# Summary of volume per atom and band gap across crystals that contain selenium

Below are 11 crystals that contain selenium with their volume per atom and band gap. All values were calculated with vdW-DF3-opt1 in Quantum ESPRESSO.

| crystal | structure | volume per atom (Å³) | band gap (eV) |
|---|---|---|---|
| GeSb2Se4 | I-4m2 | 25.823 | 0.00 |
| HgSe | rock salt | 23.325 | 0.00 |
| Cd2HgSe3 | P3m1 | 28.528 | 0.00 |
| Bi2TeSe2 | R3m | 30.111 | 0.20 |
| ZrSeS | P2/m | 23.460 | 0.24 |
| BiSbTeSe2 | Cm | 29.248 | 0.24 |
| CdSe | P3_221 | 24.485 | 0.31 |
| Mg2TeSe | P4/mmm | 23.062 | 0.79 |
| Cu8SeO3 | F-43m | 15.013 | 0.79 |
| Cu4SeO | P-43m | 17.052 | 1.17 |
| Cu2Se | Pn-3m | 22.748 | 1.69 |

The volume per atom ranges from 15.013 Å³ for Cu8SeO3 up to 30.111 Å³ for Bi2TeSe2. The table suggests that the band gap tends to be smaller in crystals whose volume per atom is larger, at least as a rule. BiSbTeSe2 has a larger volume per atom than HgSe (29.248 Å³ against 23.325 Å³), but its band gap, 0.24 eV, is larger than that of HgSe, 0.00 eV. Compare HgSe and Mg2TeSe: nearly equal in volume per atom (23.325 Å³, 23.062 Å³), yet clearly apart in band gap (0.00 eV, 0.79 eV). If you take the 3 crystals that contain copper, their mean volume per atom comes to 18.271 Å³, against 26.005 Å³ for the remainder.